Calculated values of the density of states near the Fermi level and mean nearest-neighbour distance are reported for 6 crystals that contain scandium. The unnamed code was used throughout, with revPBE as the method.

| crystal | structure | DOS within 0.2 eV of the Fermi level (states/eV per atom) | mean nearest-neighbour distance (Å) |
|---|---|---|---|
| Sc2Fe3Ru3C2 | P-4m2 | 0.9 | 2.138 |
| ScIr3 | Cu3Au type | 1.1 | 2.799 |
| Sc2Ni3Ru3C2 | P-4m2 | 0.7 | 2.149 |
| Sc2Pd3Ru3C2 | P-4m2 | 0.6 | 2.237 |
| Sc2Cu3Ru3C2 | P-4m2 | 0.3 | 2.171 |
| Sc2Co3Ru3C2 | P-4m2 | 0.6 | 2.131 |

The density of states near the Fermi level does not vary in any systematic way with the mean nearest-neighbour distance for these crystals. Nearly the same mean nearest-neighbour distance is calculated for Sc2Ni3Ru3C2 (2.149 Å) and Sc2Cu3Ru3C2 (2.171 Å), while the values of the density of states near the Fermi level, 0.7 states/eV per atom and 0.3 states/eV per atom, are clearly different. Of all entries, ScIr3 shows the largest mean nearest-neighbour distance (2.799 Å) and Sc2Co3Ru3C2 the smallest (2.131 Å).